This table holds calculated volume per atom, formation energy and density of 15 crystals that contain gallium. Method: SevenNet-0, program: SevenNet 0.13.0. The atomic mass column is taken from the chemical formula alone.

| crystal | structure | mean atomic mass (u) | volume per atom (Å³) | formation energy (eV/atom) | density (g/cm³) |
|---|---|---|---|---|---|
| Lu2AlGaO6 | Cm | 54.3 | 12.063 | -2.95 | 7.47 |
| AlGaO3 | Imma | 28.9 | 9.382 | -2.35 | 5.12 |
| ScAlGa6O12 | P1 | 34.1 | 11.076 | -2.20 | 5.11 |
| Ca2GaAuO4 | P4/mmm | 51.4 | 13.597 | -1.71 | 6.27 |
| GaIn3O6 | R3 | 51.0 | 12.415 | -1.64 | 6.82 |
| GaInCuAgO4 | P3m1 | 52.5 | 13.373 | -1.18 | 6.52 |
| GaCd2AuO4 | Aem2 | 69.4 | 15.802 | -0.97 | 7.30 |
| Al5GaP6 | P3m1 | 32.5 | 20.851 | -0.62 | 2.59 |
| ScGa2Ru | Heusler | 71.4 | 15.757 | -0.52 | 7.52 |
| ScHfGa4 | Pmma | 83.7 | 17.768 | -0.46 | 7.82 |
| GaInAg2Se4 | P222_1 | 89.5 | 27.429 | -0.44 | 5.42 |
| Mn6AlGaC2 | P4/mmm | 45.0 | 11.093 | -0.20 | 6.74 |
| AlGa2InSb4 | Pmm2 | 96.0 | 31.702 | -0.14 | 5.03 |
| Al4GaB3As8 | Cm | 50.6 | 19.724 | -0.12 | 4.26 |
| GaSb | rock salt | 95.7 | 24.324 | 0.02 | 6.54 |

- The volume per atom and the formation energy tend to rise together: a larger volume per atom mostly comes with a higher formation energy.
- An exception: GaCd2AuO4 has a larger volume per atom than Mn6AlGaC2 (15.802 Å³ against 11.093 Å³), while its formation energy is lower (-0.97 eV/atom against -0.20 eV/atom).
- The 7 crystals that contain oxygen have a mean formation energy of -1.86 eV/atom, the others one of -0.31 eV/atom.